We calculated the band gaps of 8 crystals of three elements with LDA+SOC, using the unnamed code, and collect the results here. Only the mean atomic mass is not a calculated result. It is obtained from the chemical formula.

| crystal | mean atomic mass (u) | band gap (eV) |
|---|---|---|
| RbZnF3 (cubic perovskite) | 41.6 | 3.60 |
| TlCdF3 (cubic perovskite) | 74.8 | 3.42 |
| BaZrO3 (cubic perovskite) | 55.3 | 3.10 |
| LiInTe2 (chalcopyrite) | 94.2 | 1.14 |
| BaSnO3 (cubic perovskite) | 60.8 | 0.83 |
| CsPbCl3 (cubic perovskite) | 89.3 | 0.52 |
| CsPbBr3 (cubic perovskite) | 116.0 | 0.18 |
| CsPbI3 (cubic perovskite) | 144.2 | 0.03 |

In general, crystals with a higher mean atomic mass have a smaller band gap, although the relation is only approximate. Compare TlCdF3 and BaZrO3. The mean atomic mass is higher for TlCdF3 (74.8 u against 55.3 u), but the band gap of TlCdF3 is larger (3.42 eV against 3.10 eV), contrary to the trend. Along CsPbCl3 0.52 eV, CsPbBr3 0.18 eV, CsPbI3 0.03 eV, where one element moves down its group and the rest stays the same, the band gap goes down at every step.